### Table of density of states near the Fermi level, change in volume per atom and distance to the site's neighbours for point defects in crystals that contain selenium

The table lists the density of states near the Fermi level, change in volume per atom and distance to the site's neighbours of 14 point defects in crystals that contain selenium, calculated with rev-vdW-DF2 in VASP 6.6.1.

```json
[
  {"crystal": "PtSnSe4", "crystal structure": "P2/m", "defect": "Sb-doped, cell of 24 atoms", "DOS within 0.4 eV of the Fermi level (states/eV per atom)": 0.26, "change in volume (%)": -0.776, "mean distance to neighbours (Å)": 2.8618},
  {"crystal": "TiMoTe2Se2", "crystal structure": "P3m1", "defect": "25% I", "DOS within 0.4 eV of the Fermi level (states/eV per atom)": 0.69, "change in volume (%)": 0.288, "mean distance to neighbours (Å)": 2.8390},
  {"crystal": "NbMoSe4", "crystal structure": "P-6m2", "defect": "25% Sb", "DOS within 0.4 eV of the Fermi level (states/eV per atom)": 0.76, "change in volume (%)": 1.609, "mean distance to neighbours (Å)": 2.8272},
  {"crystal": "TaWTe2Se2", "crystal structure": "P3m1", "defect": "12.5% I", "DOS within 0.4 eV of the Fermi level (states/eV per atom)": 0.47, "change in volume (%)": -1.175, "mean distance to neighbours (Å)": 2.7658},
  {"crystal": "Pt2TeSe3", "crystal structure": "P3m1", "defect": "3.7% I", "DOS within 0.4 eV of the Fermi level (states/eV per atom)": 0.37, "change in volume (%)": 1.038, "mean distance to neighbours (Å)": 2.7328},
  {"crystal": "PtSe2", "crystal structure": "CdI2 type", "defect": "Sn-doped, cell of 27 atoms", "DOS within 0.4 eV of the Fermi level (states/eV per atom)": 0.26, "change in volume (%)": 0.609, "mean distance to neighbours (Å)": 2.6837},
  {"crystal": "PtSeS", "crystal structure": "P3m1", "defect": "16.7% Sb", "DOS within 0.4 eV of the Fermi level (states/eV per atom)": 0.27, "change in volume (%)": 0.900, "mean distance to neighbours (Å)": 2.6431},
  {"crystal": "TiTeSe", "crystal structure": "P-6m2", "defect": "25% Nb", "DOS within 0.4 eV of the Fermi level (states/eV per atom)": 0.75, "change in volume (%)": -0.179, "mean distance to neighbours (Å)": 2.6337},
  {"crystal": "Pt3TeSe5", "crystal structure": "P3m1", "defect": "20% Cl", "DOS within 0.4 eV of the Fermi level (states/eV per atom)": 0.46, "change in volume (%)": 1.068, "mean distance to neighbours (Å)": 2.6181},
  {"crystal": "Zr2TiSe6", "crystal structure": "C2/m", "defect": "Ta-doped, cell of 27 atoms", "DOS within 0.4 eV of the Fermi level (states/eV per atom)": 0.34, "change in volume (%)": -1.662, "mean distance to neighbours (Å)": 2.6060},
  {"crystal": "TaW3Se8", "crystal structure": "P-6m2", "defect": "Mo-doped, cell of 36 atoms", "DOS within 0.4 eV of the Fermi level (states/eV per atom)": 0.23, "change in volume (%)": -0.046, "mean distance to neighbours (Å)": 2.5516},
  {"crystal": "TiMoSe4", "crystal structure": "P-6m2", "defect": "V-doped, cell of 24 atoms", "DOS within 0.4 eV of the Fermi level (states/eV per atom)": 0.47, "change in volume (%)": -0.580, "mean distance to neighbours (Å)": 2.5088},
  {"crystal": "Ta3MoSe8", "crystal structure": "Cm", "defect": "6.25% P", "DOS within 0.4 eV of the Fermi level (states/eV per atom)": 0.60, "change in volume (%)": -0.570, "mean distance to neighbours (Å)": 2.4528},
  {"crystal": "TiPbSe2S2", "crystal structure": "P3m1", "defect": "V-doped, cell of 24 atoms", "DOS within 0.4 eV of the Fermi level (states/eV per atom)": 0.48, "change in volume (%)": -1.791, "mean distance to neighbours (Å)": 2.4329}
]
```

The values showed no evident connection between density of states near the Fermi level and change in volume per atom. Across the table, the 4 crystals that contain molybdenum had a mean density of states near the Fermi level of 0.63 states/eV per atom, and the others one of 0.39 states/eV per atom. A close match in density of states near the Fermi level between NbMoSe4 with 25% Sb and TiTeSe with 25% Nb, 0.76 states/eV per atom and 0.75 states/eV per atom, did not carry over to the change in volume per atom, which was 1.609 % and −0.179 %.